Values of mean nearest-neighbour distance, band gap, effective electron mass and density for 6 crystals that contain zinc. They were calculated in Quantum ESPRESSO with PBEsol. Band gaps from PBEsol are usually smaller than measured ones.

```
crystal	mean nearest-neighbour distance (Å)	band gap (eV)	electron mass (mₑ)	density (g/cm³)
ZnCd3S4 (P-4m2)	2.46	1.1	0.1	4.7
MgZnPI (Pmm2)	2.47	1.4	0.3	3.8
ZnGa2S4 (I-4)	2.29	2.3	0.2	3.9
CsZnCl3 (R-3m)	2.67	3.0	0.4	3.9
NaZnF3 (cubic perovskite)	2.16	3.2	0.5	3.8
Mg6ZnO7 (R-3m)	2.11	3.5	0.4	4.1
```

There is a tendency here. Crystals with a larger band gap usually have a larger effective electron mass. ZnGa2S4 goes against this: its band gap is larger than that of MgZnPI (2.3 eV against 1.4 eV), yet its effective electron mass is smaller (0.2 mₑ against 0.3 mₑ). Band gap ranges from 1.1 eV for ZnCd3S4 to 3.5 eV for Mg6ZnO7.